Table of lattice parameter a and bulk modulus for crystals of space group Imma

Listed here are 8 crystals of space group Imma with their lattice parameter a and bulk modulus. These are calculated values, obtained with MACE-MPA-0+D3(BJ) in MACE, not measurements.

| crystal | a (Å) | bulk modulus (GPa) |
|---|---|---|
| KNbWO6 | 7.38 | 101 |
| Y2Cu2SeSO2 | 5.43 | 79 |
| MgScGaO4 | 6.04 | 164 |
| Ca3SiS | 7.15 | 40 |
| ScZnAlO4 | 5.88 | 181 |
| LaYI2O2 | 5.71 | 32 |
| GaInCdO4 | 6.21 | 139 |
| ScInN2 | 6.49 | 193 |

The bulk modulus ranges from 32 GPa for LaYI2O2 to 193 GPa for ScInN2. For these crystals the bulk modulus and the lattice parameter a appear unrelated, at least in any way that is clear from the table. The 3 crystals that contain scandium have a mean bulk modulus of 179 GPa. For the others the mean is 78 GPa.